Point defects in crystals that contain hafnium: outward shift of the neighbours, maximum shift of a host atom and defect formation energy

Calculated outward shift of the neighbours, maximum shift of a host atom and defect formation energy are given for 11 point defects in crystals that contain hafnium. The calculations used MACE-MPA-0 and were run in MACE.

<table>
<tr><th>crystal</th><th>crystal structure</th><th>defect</th><th>mean outward shift of neighbours (Å)</th><th>max. shift of a host atom (Å)</th><th>defect formation energy (eV)</th></tr>
<tr><td>ZrHfNb2O8</td><td>P422</td><td>Hf-on-Nb antisite, cell of 24 atoms</td><td>0.090</td><td>0.20</td><td>-4.0</td></tr>
<tr><td>ZrHf2Si4SnO16</td><td>Immm</td><td>Hf-on-Si antisite (site 2 of 2), cell of 24 atoms</td><td>0.201</td><td>0.33</td><td>-2.3</td></tr>
<tr><td>HfTaCr4N6</td><td>P3m1</td><td>Hf-on-Ta antisite, cell of 48 atoms</td><td>0.015</td><td>0.06</td><td>-0.6</td></tr>
<tr><td>ZrHfS4</td><td>–</td><td>Hf-on-Zr antisite, sheet, cell of 36 atoms</td><td>-0.022</td><td>0.02</td><td>-0.2</td></tr>
<tr><td>ZrHfN2</td><td>P4/nmm</td><td>Zr-on-Hf antisite, cell of 32 atoms</td><td>0.049</td><td>0.07</td><td>0.1</td></tr>
<tr><td>ZrHfMo4</td><td>F-43m</td><td>Hf-on-Mo antisite, cell of 24 atoms</td><td>0.058</td><td>0.07</td><td>0.5</td></tr>
<tr><td>ScHf6N8</td><td>Fm-3m</td><td>Hf vacancy, cell of 29 atoms</td><td>0.109</td><td>0.15</td><td>4.4</td></tr>
<tr><td>ZrHfO4</td><td>Pc</td><td>O vacancy (site 2 of 4), cell of 23 atoms</td><td>0.087</td><td>0.14</td><td>6.2</td></tr>
<tr><td>HfSnO4</td><td>P-42_1m</td><td>Sn vacancy, cell of 47 atoms</td><td>0.160</td><td>0.24</td><td>10.4</td></tr>
<tr><td>ZrHf3O8</td><td>P-42m</td><td>Hf vacancy (site 2 of 2), cell of 23 atoms</td><td>0.304</td><td>0.32</td><td>16.2</td></tr>
<tr><td>Hf3GeO8</td><td>P-4m2</td><td>Hf vacancy (site 1 of 2), cell of 23 atoms</td><td>0.048</td><td>0.07</td><td>17.1</td></tr>
</table>

At the upper end of the defect formation energy range is the Hf vacancy in Hf3GeO8 with 17.1 eV. At the lower end is the Hf-on-Nb antisite in ZrHfNb2O8 with -4.0 eV. No clear dependence of the defect formation energy on the outward shift of the neighbours can be read from the table. The 6 crystals that contain oxygen have a mean defect formation energy of 7.3 eV. For the others the mean is 0.8 eV.